## Films that contain aluminium: ionisation energy, electron affinity and band gap

Here you will find calculated values of the ionisation energy, electron affinity and band gap for 9 films that contain aluminium. The calculations were done with RPBE in Quantum ESPRESSO 7.5. All crystal structures in this set come from an earlier relaxation with PBEsol.

| crystal | crystal structure | film | ionisation energy (eV) | electron affinity (eV) | band gap (eV) |
|---|---|---|---|---|---|
| Al3GaO6(0001) | – | 9 Å, Ga at the surface | 6.195 | 2.201 | 3.994 |
| AlGa2AsP2(010) | Imm2 | 7.8 Å | 5.251 | 4.065 | 1.187 |
| AlSb(11-20) | wurtzite | 8.7 Å | 4.965 | 3.664 | 1.301 |
| AlGa2P3(100) | I-4m2 | 7.7 Å | 5.451 | 4.117 | 1.334 |
| Al2O3(0001) | – | 9 Å, Al at the surface | 6.508 | 1.646 | 4.862 |
| AlGaAsN(11-20) | P3m1 | 7.0 Å | 4.765 | 3.768 | 0.997 |
| AlInAsP(010) | Cc | 12.2 Å | 5.225 | 3.936 | 1.289 |
| InAlSb2(11-20) | P3m1 | 11.2 Å | 4.678 | 3.792 | 0.887 |
| AlGaPN(11-20) | P3m1 | 5.2 Å | 5.268 | 3.875 | 1.393 |

In most cases, a crystal whose band gap is larger also has an ionisation energy that is higher, although there are exceptions. AlSb(11-20) and AlGa2AsP2(010) go against this tendency. The band gap of AlSb(11-20) (1.301 eV) is larger than that of AlGa2AsP2(010) (1.187 eV), yet its ionisation energy (4.965 eV) is lower than the ionisation energy of AlGa2AsP2(010) (5.251 eV). The highest ionisation energy in the table belongs to Al2O3(0001), at 6.508 eV. The lowest belongs to InAlSb2(11-20), at 4.678 eV.